# Table of mean nearest-neighbour distance and density for elemental crystals

The table below lists the mean nearest-neighbour distance and density of 12 elemental crystals, calculated with PBE+D3 in Quantum ESPRESSO 7.5.

| crystal | mean nearest-neighbour distance (Å) | density (g/cm³) |
|---|---|---|
| Ag (fcc) | 2.8798 | 10.61 |
| Mg (hcp) | 3.1396 | 1.83 |
| Te (C2/m) | 3.1381 | 6.65 |
| Se (P3_121) | 2.4340 | 5.16 |
| Te (P3_221) | 2.9099 | 6.39 |
| Ag (bcc) | 2.8085 | 10.50 |
| La (fcc) | 3.6612 | 6.65 |
| Te (Cmmm) | 3.1595 | 6.66 |
| Te (P3_121) | 2.9226 | 6.43 |
| Sb (R-3m) | 2.9423 | 6.56 |
| Se (P3_221) | 2.4268 | 5.06 |
| Ca (fcc) | 3.8820 | 1.61 |

The density ranges from 1.61 g/cm³ for Ca up to 10.61 g/cm³ for Ag (fcc). No clear link between the mean nearest-neighbour distance and the density shows up in these results. Although the mean nearest-neighbour distance is almost the same for Ag (fcc) and Te (P3_121), at 2.8798 Å and 2.9226 Å, the density differs clearly: 10.61 g/cm³ against 6.43 g/cm³.